13 crystals of three elements listed. Their band gaps were calculated with PBE, run in CP2K. Geometry came from an earlier relaxation with r2SCAN, not with the method used here. Mean atomic mass is not a calculated result. It follows from the formula.

| crystal | structure | mean atomic mass (u) | band gap (eV) |
|---|---|---|---|
| PdRuGe2 | Pmn2_1 | 88.2 | 0.00 |
| Cd4CBr4 | I4/mmm | 86.8 | 0.00 |
| GaInSe3 | P6_3/mmc | 84.3 | 0.00 |
| TaNbP2 | Pc | 84.0 | 0.00 |
| MoSiC2 | R3m | 37.0 | 0.00 |
| GaInTe3 | P6_3/mmc | 113.5 | 0.00 |
| Mg2TeS | P4/mmm | 52.1 | 0.93 |
| Ca2PbO4 | Pbam | 50.2 | 1.79 |
| Zr2Pb3O7 | I4/mmm | 76.3 | 2.03 |
| NbAlO4 | Pbcn | 30.6 | 2.71 |
| HfSiO4 | Pmma | 45.1 | 4.29 |
| Hf3SiO8 | P-43m | 57.6 | 4.45 |
| CaMgF4 | P4/mmm | 23.4 | 6.36 |

Most crystals here follow one pattern. The higher the mean atomic mass, the smaller the band gap. A few break it. Zr2Pb3O7 and MoSiC2 go against this. Mean atomic mass: 76.3 u for Zr2Pb3O7, 37.0 u for MoSiC2. Band gap: 2.03 eV for Zr2Pb3O7, 0.00 eV for MoSiC2. So Zr2Pb3O7 has the higher mean atomic mass but the larger band gap. Split the table. The 5 crystals that contain oxygen have a mean band gap of 3.05 eV. The remaining ones have 0.91 eV.

Band gaps here come from PBE. They are usually smaller than measured values.